### Crystals of space group R3 that contain oxygen: band gap and effective electron mass

For 13 crystals of space group R3 that contain oxygen, the table gives the band gap and effective electron mass that SIESTA 5.4.2 yields at the PBEsol level. We take the crystal structures as relaxed with PBE and do not relax them again.

| crystal | band gap (eV) | electron mass (mₑ) |
|---|---|---|
| Sc3GaO6 | 4.14 | 1.6 |
| ScAl2BiO6 | 2.64 | 0.8 |
| Mg2Zn2Ge3SnO12 | 2.33 | 0.2 |
| MgCdSn2O6 | 1.44 | 0.2 |
| ScAl2InO6 | 3.32 | 0.4 |
| La5YO9 | 3.86 | 1.3 |
| Al3In3WO12 | 2.47 | 0.3 |
| NaNb2HO6 | 2.69 | 1.0 |
| NaLiNb2O6 | 3.13 | 1.3 |
| AlIn3O6 | 1.43 | 0.2 |
| AlGa4In3O12 | 1.75 | 0.2 |
| Sc2AlInO6 | 3.68 | 0.5 |
| GaIn3O6 | 0.98 | 0.1 |

Where the band gap is larger, the effective electron mass is usually larger too. One exception involves ScAl2InO6 and ScAl2BiO6. The band gap of ScAl2InO6 is larger (3.32 eV against 2.64 eV), but its effective electron mass is smaller (0.4 mₑ against 0.8 mₑ).

The effective electron mass ranges from 0.1 mₑ for GaIn3O6 to 1.6 mₑ for Sc3GaO6. The mean effective electron mass reaches 0.3 mₑ among the 6 crystals that contain indium and 0.9 mₑ among the rest.